For 20 crystals that contain cadmium, the volume per atom, formation energy and density were calculated in SIESTA 5.4.2 at the WC level and are listed in the table.

```json
[
  {"crystal": "ZrHfCd2O6 (P4/mmm)", "volume per atom (Å³)": 13.582, "formation energy (eV/atom)": -2.2923, "density (g/cm³)": 7.22},
  {"crystal": "Hf2ZnCdO6 (R3)", "volume per atom (Å³)": 12.127, "formation energy (eV/atom)": -2.7869, "density (g/cm³)": 8.64},
  {"crystal": "ZnCd3Te2S2 (Pm)", "volume per atom (Å³)": 28.241, "formation energy (eV/atom)": -0.4452, "density (g/cm³)": 5.31},
  {"crystal": "Mg2ZnCdO4 (R3m)", "volume per atom (Å³)": 10.439, "formation energy (eV/atom)": -2.0867, "density (g/cm³)": 5.77},
  {"crystal": "Mg2ZnCd5O8 (Pm)", "volume per atom (Å³)": 14.607, "formation energy (eV/atom)": -1.5134, "density (g/cm³)": 5.71},
  {"crystal": "CdS (P6_3mc)", "volume per atom (Å³)": 25.098, "formation energy (eV/atom)": -0.6419, "density (g/cm³)": 4.78},
  {"crystal": "ZnCdGe2O6 (R3)", "volume per atom (Å³)": 10.746, "formation energy (eV/atom)": -1.6574, "density (g/cm³)": 6.48},
  {"crystal": "Cd3Te2S (P-3m1)", "volume per atom (Å³)": 24.699, "formation energy (eV/atom)": -0.3347, "density (g/cm³)": 7.00},
  {"crystal": "Cd4TeSeS2 (Pm)", "volume per atom (Å³)": 27.892, "formation energy (eV/atom)": -0.5278, "density (g/cm³)": 5.36},
  {"crystal": "Mn3Cd2O8 (C2/m)", "volume per atom (Å³)": 11.115, "formation energy (eV/atom)": -1.7723, "density (g/cm³)": 5.95},
  {"crystal": "MgZn2CdTe3Se (Pm)", "volume per atom (Å³)": 29.729, "formation energy (eV/atom)": -0.4866, "density (g/cm³)": 5.09},
  {"crystal": "Zn2CdP2 (P-42m)", "volume per atom (Å³)": 19.292, "formation energy (eV/atom)": 0.1023, "density (g/cm³)": 5.25},
  {"crystal": "Cd2Hg5Se7 (R3m)", "volume per atom (Å³)": 29.521, "formation energy (eV/atom)": -0.3538, "density (g/cm³)": 7.15},
  {"crystal": "MgZnCd2O4 (P-4m2)", "volume per atom (Å³)": 14.003, "formation energy (eV/atom)": -1.5758, "density (g/cm³)": 5.61},
  {"crystal": "CdO (zinc blende)", "volume per atom (Å³)": 16.310, "formation energy (eV/atom)": -1.0627, "density (g/cm³)": 6.54},
  {"crystal": "Cd5Se2S3 (R-3m)", "volume per atom (Å³)": 20.997, "formation energy (eV/atom)": -0.5710, "density (g/cm³)": 6.45},
  {"crystal": "CdSb (Pbca)", "volume per atom (Å³)": 28.620, "formation energy (eV/atom)": 0.0375, "density (g/cm³)": 6.79},
  {"crystal": "ZnCdSeS (P3m1)", "volume per atom (Å³)": 23.816, "formation energy (eV/atom)": -0.6058, "density (g/cm³)": 5.03},
  {"crystal": "Cd2SiGeAs4 (I-4)", "volume per atom (Å³)": 24.809, "formation energy (eV/atom)": -0.0693, "density (g/cm³)": 5.23},
  {"crystal": "InCdS2Cl (P2/m)", "volume per atom (Å³)": 23.512, "formation energy (eV/atom)": -0.6347, "density (g/cm³)": 4.62}
]
```

There is a general tendency for the volume per atom to be larger in crystals where the formation energy is higher. An exception appears with Zn2CdP2, whose formation energy of 0.1023 eV/atom exceeds that of Cd4TeSeS2 (−0.5278 eV/atom). Its volume per atom, 19.292 Å³, is nevertheless smaller than that of Cd4TeSeS2, 27.892 Å³.

Cd2SiGeAs4 and MgZn2CdTe3Se also go against the trend: Cd2SiGeAs4 has the higher formation energy (−0.0693 eV/atom against −0.4866 eV/atom), yet its volume per atom is smaller than that of MgZn2CdTe3Se (24.809 Å³ against 29.729 Å³). MgZn2CdTe3Se has the largest volume per atom, at 29.729 Å³. Mg2ZnCdO4 has the smallest, at 10.439 Å³. Averaged over the 8 crystals that contain oxygen, the volume per atom is 12.866 Å³. For the rest it is 25.519 Å³.